The table lists bulk modulus, minimum optical phonon frequency and elastic constant C44 for 8 crystals of space group P3m1, all calculated with MACE-MPA-0 in MACE 0.3.16.

| crystal | bulk modulus (GPa) | min. optical phonon at Γ (cm⁻¹) | C44 (GPa) |
|---|---|---|---|
| VSi3C4 | 197.1 | 126.4 | 77.86 |
| Mo2Si3C5 | 171.4 | 72.2 | 71.46 |
| AlCuRh | 137.0 | 90.5 | 53.23 |
| MgZn3O4 | 128.4 | 73.1 | 37.74 |
| Mg3MnZn2O6 | 122.4 | 55.9 | 36.90 |
| Zn7HgS8 | 66.9 | 43.6 | 25.13 |
| CoPb2TeSe2 | 46.9 | 30.0 | 19.21 |
| Ge3Sn5C4 | 65.6 | 15.3 | 3.79 |

The highest bulk modulus in the table is that of VSi3C4 (197.1 GPa), the lowest that of CoPb2TeSe2 (46.9 GPa). Where the bulk modulus is higher, the elastic constant C44 tends to be higher as well. Ge3Sn5C4 goes against this: its bulk modulus is higher than that of CoPb2TeSe2 (65.6 GPa against 46.9 GPa), yet its elastic constant C44 of 3.79 GPa is lower than the 19.21 GPa of CoPb2TeSe2.